The table below lists the mean nearest-neighbour distance and band gap of 13 crystals that contain oxygen, as calculated with LDA in the unnamed code. Whether all of these crystals can actually be made is not something calculations of this kind reveal, and several exist only on paper.

```
crystal               mean nearest-neighbour distance (Å)  band gap (eV)
HfTiV2O8 (Imm2)                                      1.88            0.0
La2TiMnO6 (Fm-3m)                                    2.05            0.0
VIrRu2O8 (Pm)                                        1.90            0.0
Ba2Cu3Cl2O4 (I4/mmm)                                 2.26            0.0
Mn2SeO (I-4m2)                                       2.10            0.0
LaBiSe2O (P4/nmm)                                    2.58            0.7
AlInCdO4 (R3m)                                       1.97            1.1
AgNO3 (R-3c)                                         1.47            1.4
ZrTiO4 (Cmmm)                                        1.97            2.2
SrCaZrTiO6 (I-4)                                     2.06            2.9
GeO2 (P6_3/mmc)                                      1.71            3.1
SrZr2PbO6 (Pmm2)                                     2.13            3.4
ZrHfO4 (Cmmm)                                        2.07            3.7
```

Within this set of crystals, the mean nearest-neighbour distance does not appear to depend on the band gap in any systematic way. The 4 crystals that contain zirconium have a mean band gap of 3.0 eV, compared with 0.7 eV for the remainder.